### Computed lattice parameter a and lattice parameter b of crystals of space group P2/c

The table below lists the lattice parameter a and lattice parameter b of 17 crystals of space group P2/c, calculated with CHGNet 0.3.0 in the chgnet package.

```
crystal,a (Å),b (Å)
NbInO4,4.9308,5.8774
TaInO4,4.8933,5.8754
ScNbO4,4.8422,5.8004
LuTaO4,4.9913,5.7937
ZnTeO4,4.7468,5.7455
ZrSnO4,5.7237,5.7224
NiWO4,4.6866,5.7102
ZrWO4,5.6986,5.6983
NbFeO4,4.7143,5.6947
ZnSeO4,4.6267,5.6806
GdTaO4,5.1832,5.6052
ZrTiO4,5.5489,5.5681
YTaO4,5.1448,5.5581
ZrGeO4,5.5146,5.5302
DyTaO4,5.1345,5.5268
TaAlO4,4.5646,5.5144
TiVSi4,5.8199,4.7190
```

- The upper end of the lattice parameter a range was 5.8199 Å, for TiVSi4. The lower end was 4.5646 Å, for TaAlO4.
- Sorting the entries by lattice parameter a did not bring any order into the lattice parameter b.
- Of the entries, 4 contain zirconium. Their mean lattice parameter a was 5.6214 Å, against 4.9445 Å for the others.